### Table of minimum direct gap and mean nearest-neighbour distance for crystals that contain zirconium

For 10 crystals that contain zirconium, the minimum direct gap and mean nearest-neighbour distance were calculated with PBE using the unnamed plane-wave code. The values are given below.

```
crystal,minimum direct gap (eV),mean nearest-neighbour distance (Å)
ZrHf3O8 (P-4m2),4.3,2.071
Sr2ZrSnO6 (P4/mmm),2.8,2.229
ZrHfO4 (R-3m),3.6,2.207
ZrPtSi (half-Heusler),1.9,2.655
ZrHf3O8 (P4/mmm),3.5,2.208
KLaZrTiO6 (P2/m),2.5,2.134
ZrHfS4 (P-4m2),0.9,2.545
LiZr2BiO6 (P4/mmm),2.4,2.223
ZrTiO4 (P4/nbm),3.0,1.930
ZrHfSe4 (P-4m2),0.4,2.687
```

The smallest mean nearest-neighbour distance is obtained for ZrTiO4 (1.930 Å) and the largest mean nearest-neighbour distance for ZrHfSe4 (2.687 Å). Where a crystal has a larger mean nearest-neighbour distance than another, its minimum direct gap is in most cases smaller. A counterexample is given by ZrHfO4 and ZrTiO4. Although ZrHfO4 has the larger mean nearest-neighbour distance (2.207 Å against 1.930 Å), a larger minimum direct gap is obtained for it (3.6 eV against 3.0 eV).